### Transverse speed of sound, elastic constant C12 and band gap across a set of crystals that contain oxygen

For this report, 6 crystals that contain oxygen were studied. Their transverse speed of sound, elastic constant C12 and band gap, as calculated with PBE in VASP 6.6.1, are shown in the table.

\begin{tabular}{lrrrr}
\hline
crystal & structure & transverse speed of sound (km/s) & C12 (GPa) & band gap (eV) \\
\hline
ScAl2InO6 & P-3m1 & 4.48 & 135.67 & 2.79 \\
CaZrSO2 & P4/mmm & 4.09 & 74.15 & 1.94 \\
GeSnO3 & cubic perovskite & 3.47 & 87.92 & 1.69 \\
Ba2TaGaO6 & P4/mmm & 3.50 & 95.00 & 1.24 \\
Sr4Bi2O & I4/mmm & 2.09 & 19.31 & 0.90 \\
Mg3SO2 & P-3m1 & 4.71 & 73.08 & 0.49 \\
\hline
\end{tabular}

ScAl2InO6 has the largest band gap in the table (2.79 eV), while the smallest band gap belongs to Mg3SO2 (0.49 eV). When the crystals are compared, those with a larger band gap usually also show a higher elastic constant C12, though there may be exceptions. CaZrSO2 and Ba2TaGaO6 go against this tendency. CaZrSO2 has the larger band gap of the two (1.94 eV against 1.24 eV), but its elastic constant C12 (74.15 GPa) is lower than that of Ba2TaGaO6 (95.00 GPa). It is common for PBE to give band gaps that are smaller than those found in measurements. Whether all of these crystals can be made is not something these calculations can show. Some of them exist only on paper.